Calculated ionisation energy and minimum direct gap for films that contain germanium

For 6 films that contain germanium, ionisation energy and minimum direct gap were calculated with PBE+rVV10L in VASP. The table sums up what came out. All structures used here come from an earlier relaxation with PBEsol.

\begin{tabular}{lrrrr}
\hline
crystal & crystal structure & film & ionisation energy (eV) & minimum direct gap (eV) \\
\hline
ZrGeO4(001) & I4\_1/a & 7.9 Å & 7.54 & 3.9 \\
SiGe3Sn2(100) & Imm2 & 8.3 Å, H-capped & 4.41 & 0.4 \\
Ge2Sb2Te5(010) & Cm & 6.0 Å & 4.32 & 0.5 \\
GeO2(0001) & P3\_221 & 19.0 Å & 8.35 & 3.5 \\
BeGeAs2(11-20) & R3m & 7.6 Å & 4.96 & 0.7 \\
MgGeO3(0001) & R-3 & 4.6 Å & 5.04 & 3.3 \\
\hline
\end{tabular}

For minimum direct gap, the range runs from 0.4 eV for SiGe3Sn2(100) up to 3.9 eV for ZrGeO4(001). Sorting by minimum direct gap mostly sorts by ionisation energy as well: crystals with a larger minimum direct gap generally show a higher ionisation energy.

ZrGeO4(001) goes against this: its minimum direct gap is larger than that of GeO2(0001) (3.9 eV against 3.5 eV), yet its ionisation energy is lower (7.54 eV against 8.35 eV). For minimum direct gap, the mean is 3.6 eV across the 3 crystals that contain oxygen and 0.5 eV across the others.